Computed transverse speed of sound, formation energy, shear modulus and Poisson's ratio of crystals of two elements

Below are 10 crystals of two elements. Their transverse speed of sound, formation energy, shear modulus and Poisson's ratio come from PET-OMat-S calculations carried out in UPET 0.3.1.

```
crystal    structure  transverse speed of sound (km/s)  formation energy (eV/atom)  shear modulus (GPa)  Poisson's ratio
Mn4Al3        I4/mmm                               4.3                      −0.240                107.6            0.221
CoIr              Pm                               2.9                       0.054                138.7            0.229
MnCo3         P4/mmm                               3.0                       0.029                 74.2            0.286
ZnSe     zinc blende                               2.3                      −0.712                 27.7            0.286
Hf3As4         I-43d                               2.2                      −0.765                 50.4            0.316
Ni2Mo3          C2/m                               3.0                       0.000                 88.4            0.330
VPt4            I4/m                               2.1                      −0.383                 82.6            0.343
Pt3Sn     Cu3Au type                               1.8                      −0.379                 55.0            0.371
Y3Pt4            R-3                               1.5                      −1.212                 28.4            0.382
FeN      zinc blende                               3.0                      −0.210                 56.6            0.396
```

Of all entries, CoIr has the highest formation energy (0.054 eV/atom) and Y3Pt4 has the lowest (−1.212 eV/atom). The shear modulus and the formation energy tend to rise together: a higher shear modulus usually means a higher formation energy. For Mn4Al3 and MnCo3, the shear modulus is 107.6 GPa and 74.2 GPa, and the formation energy is −0.240 eV/atom and 0.029 eV/atom. Here the crystal with the higher shear modulus has the lower formation energy, against the tendency. Averaged over the 3 crystals that contain platinum, the formation energy is −0.658 eV/atom. For the remaining crystals the mean is −0.263 eV/atom.